### Results for crystals of space group Pmm2 that contain phosphorus: lattice parameter c and mean nearest-neighbour distance

This entry records the lattice parameter c and mean nearest-neighbour distance of 7 crystals of space group Pmm2 that contain phosphorus. The values came from PBE calculations run in ABINIT 10.8.3.

```
crystal     c (Å)  mean nearest-neighbour distance (Å)
AlGaPN     4.9510                                 2.08
Ga3InAs3P  5.8048                                 2.46
AlInAsP    5.8485                                 2.48
GaInSbP    6.1245                                 2.56
Ca2Li2AsP  7.3069                                 2.66
Sr2Li2AsP  7.5315                                 2.75
Ba2Li2AsP  7.7538                                 2.84
```

- Ranking the crystals by mean nearest-neighbour distance and by lattice parameter c gave the same list, with no exceptions.
- The lattice parameter c increased steadily down the group: Ca2Li2AsP 7.3069 Å, Sr2Li2AsP 7.5315 Å, Ba2Li2AsP 7.7538 Å.
- For the 3 crystals that contain lithium, the mean lattice parameter c came to 7.5307 Å. For the remaining crystals it came to 5.6822 Å.
- Ba2Li2AsP came out with the largest lattice parameter c (7.7538 Å), while AlGaPN had the smallest lattice parameter c (4.9510 Å).

The calculations left open whether each of these crystals can be made. Some were only ever described on paper.